Computed bulk modulus and volume per atom for a set of crystals of space group Imma

We calculated the bulk modulus and volume per atom of 13 crystals of space group Imma with PET-OMat-S, using UPET, and the results are collected in the following table.

| crystal | bulk modulus (GPa) | volume per atom (Å³) |
|---|---|---|
| FePdB2 | 241.58 | 9.2 |
| LiCo2O4 | 120.88 | 9.4 |
| NbCrN2 | 261.79 | 10.0 |
| Mg2SnO4 | 129.84 | 12.0 |
| ZnSiH6 | 24.81 | 12.1 |
| HfCoNi | 173.21 | 13.6 |
| ScMnCo | 134.16 | 13.8 |
| GdFePt | 127.22 | 17.8 |
| HfZnCd | 99.28 | 18.9 |
| LaAlRu | 92.00 | 20.2 |
| Mg4TeSeS2 | 60.32 | 20.8 |
| CaTi2S4 | 72.24 | 21.5 |
| SiGePb | 46.14 | 28.2 |

- The bulk modulus tends to be lower where the volume per atom is larger, although the trend is not strict.
- One departure from the trend involves HfCoNi and LiCo2O4: HfCoNi has the larger volume per atom of the two (13.6 Å³ versus 9.4 Å³) but the higher bulk modulus (173.21 GPa versus 120.88 GPa).
- A similar volume per atom does not imply a similar bulk modulus, as Mg2SnO4 (12.0 Å³, 129.84 GPa) and ZnSiH6 (12.1 Å³, 24.81 GPa) show.